The following table covers 12 crystals of space group Fm-3m that contain tungsten. It shows their calculated elastic constant C12 and density, obtained with PET-OMat-S in UPET. The mean atomic mass is not a calculated result. It follows directly from the formula of each crystal.

```json
[
  {"crystal": "Au7W", "mean atomic mass (u)": 195.3, "C12 (GPa)": 142.8, "density (g/cm³)": 18.29},
  {"crystal": "Ir7W", "mean atomic mass (u)": 191.2, "C12 (GPa)": 242.7, "density (g/cm³)": 21.67},
  {"crystal": "FeW3", "mean atomic mass (u)": 151.8, "C12 (GPa)": 208.9, "density (g/cm³)": 17.03},
  {"crystal": "Rb2WBr6", "mean atomic mass (u)": 92.7, "C12 (GPa)": 7.1, "density (g/cm³)": 4.37},
  {"crystal": "NbW7C8", "mean atomic mass (u)": 92.2, "C12 (GPa)": 203.0, "density (g/cm³)": 14.44},
  {"crystal": "Co7W", "mean atomic mass (u)": 74.5, "C12 (GPa)": 149.0, "density (g/cm³)": 10.94},
  {"crystal": "Ni7W", "mean atomic mass (u)": 74.3, "C12 (GPa)": 180.5, "density (g/cm³)": 10.86},
  {"crystal": "Rb2WCl6", "mean atomic mass (u)": 63.1, "C12 (GPa)": 9.7, "density (g/cm³)": 3.48},
  {"crystal": "Sr2CoWS6", "mean atomic mass (u)": 61.0, "C12 (GPa)": 62.3, "density (g/cm³)": 4.82},
  {"crystal": "Sr2NiWS6", "mean atomic mass (u)": 61.0, "C12 (GPa)": 65.0, "density (g/cm³)": 4.84},
  {"crystal": "VWCl2F6", "mean atomic mass (u)": 42.0, "C12 (GPa)": 64.3, "density (g/cm³)": 4.60},
  {"crystal": "K2NaWF6", "mean atomic mass (u)": 39.9, "C12 (GPa)": 16.9, "density (g/cm³)": 3.98}
]
```

The elastic constant C12 is highest for Ir7W (242.7 GPa) and lowest for Rb2WBr6 (7.1 GPa). On the whole, a higher elastic constant C12 goes with a higher density in this table. A few crystals may not follow this. Not every pair fits. Compare NbW7C8 (elastic constant C12 203.0 GPa, density 14.44 g/cm³) with Au7W (elastic constant C12 142.8 GPa, density 18.29 g/cm³). The elastic constant C12 is higher for NbW7C8, and yet the density is lower.